## Density of states near the Fermi level, surface energy and work function for a set of films that contain copper

For this exercise we computed the density of states near the Fermi level, surface energy and work function of 8 films that contain copper with PW91, using SIESTA, and collected the results in the following table.

| crystal | crystal structure | film | DOS within 0.2 eV of the Fermi level (states/eV per atom) | surface energy (J/m²) | work function (eV) |
|---|---|---|---|---|---|
| CuAu3Sn4(100) | C2/m | 16.5 Å | 0.46 | 0.94 | 4.2 |
| Al2CuAg(100) | Imm2 | 4.4 Å | 0.51 | 1.17 | 4.2 |
| LaCuSbO(100) | P4/nmm | 8.2 Å | 0.37 | 0.73 | 2.8 |
| Ni2CuIr(110) | Pmmm | 6.3 Å | 1.73 | 2.24 | 5.0 |
| CuO(101) | P4_2/mmc | 7.7 Å | 0.70 | 0.83 | 5.5 |
| CoCu(11-20) | WC type | 6.1 Å | 1.09 | 2.30 | 4.1 |
| GaCu3(0001) | P6_3/mmc | 6.4 Å | 0.43 | 1.35 | 4.7 |
| TiCu(100) | P4/nmm | 7.8 Å | 0.97 | 2.25 | 3.0 |

As a rule, though not without exceptions, the crystals whose surface energy is higher are also those whose density of states near the Fermi level is higher. Contrary to this tendency, GaCu3(0001) has a higher surface energy than CuO(101) (1.35 J/m² against 0.83 J/m²), while its density of states near the Fermi level is lower (0.43 states/eV per atom against 0.70 states/eV per atom). Ni2CuIr(110) and TiCu(100) have nearly equal surface energies, 2.24 J/m² and 2.25 J/m², yet quite different densities of states near the Fermi level, 1.73 states/eV per atom and 0.97 states/eV per atom.